Computed band gaps for crystals of two elements

For 6 crystals of two elements, the table lists band gaps. These are calculated values, obtained with PBE0 in Quantum ESPRESSO 7.5. The crystal structures themselves come from an earlier relaxation with r2SCAN+D3(BJ). The mean atomic masses come straight from the chemical formulae rather than from the calculations.

| crystal | structure | band gap (eV) | mean atomic mass (u) |
|---|---|---|---|
| LiCl | CsCl type | 6.526 | 21.2 |
| LiCl | rock salt | 8.736 | 21.2 |
| LiCl | zinc blende | 8.198 | 21.2 |
| LiCl | I4/mmm | 7.821 | 21.2 |
| PCl2 | P-1 | 4.098 | 34.0 |
| PBr2 | P-1 | 3.657 | 63.6 |

If you compare two crystals, the one with the higher mean atomic mass usually has the smaller band gap. The band gap is largest for LiCl (rock salt), at 8.736 eV, and smallest for PBr2, at 3.657 eV.